### Summary of calculated formation energy, density and mean nearest-neighbour distance in crystals that contain gallium

For 17 crystals that contain gallium, the table gives the formation energy, density and mean nearest-neighbour distance. These are calculated values, obtained with PBEsol in GPAW. Only the mean atomic mass is not a calculated result. It is obtained from the chemical formula.

```
crystal	structure	formation energy (eV/atom)	density (g/cm³)	mean atomic mass (u)	mean nearest-neighbour distance (Å)
GaAuSn	I4mm	-0.079	10.606	128.47	2.860
Cs2KGaCl6	F-43m	-1.662	2.915	58.73	2.754
TaGa	Cmmm	-0.165	12.790	125.34	2.747
K2GaInCl6	Fm-3m	-1.413	2.755	47.54	2.697
NaLiGa2Te4	P-42_1m	-0.435	4.491	84.97	2.660
Ti2Ga2GeSn	P4mm	-0.381	6.697	71.09	2.652
GaAlSb2	P3m1	-0.118	4.902	85.06	2.652
Ta3Ga	Pm-3n	-0.094	14.970	153.14	2.646
Li4Al2Ga4GeSn	Cm	-0.195	4.151	46.00	2.637
Ga4InSb2As3	Cm	-0.203	5.478	86.20	2.520
Al3GaIn4As8	I-4m2	-0.290	4.948	75.58	2.512
V3Ga	Pm-3n	-0.193	6.936	55.64	2.440
LiGaTeS	Aem2	-0.745	3.993	59.08	2.423
Ga5CuSe8	P-42m	-0.537	5.285	74.57	2.415
Mn3Ga	Pm-3n	-0.027	8.659	58.63	2.306
GaB3SbAs3	Ima2	0.206	5.489	56.08	2.163
Al5GaN6	R3	-1.292	3.713	24.06	1.901
```

Of all the crystals listed, Ta3Ga has the highest density (14.970 g/cm³) and K2GaInCl6 the lowest (2.755 g/cm³). The density and the formation energy tend to move in the same direction here, so crystals with a higher density generally have a higher formation energy. One exception is TaGa, with a density of 12.790 g/cm³ and a formation energy of -0.165 eV/atom, compared with GaB3SbAs3, with a density of 5.489 g/cm³ and a formation energy of 0.206 eV/atom. Its density is higher, but its formation energy is lower. Not every crystal here is known to be makeable. Calculations like these cannot show that, and some of the crystals exist only on paper.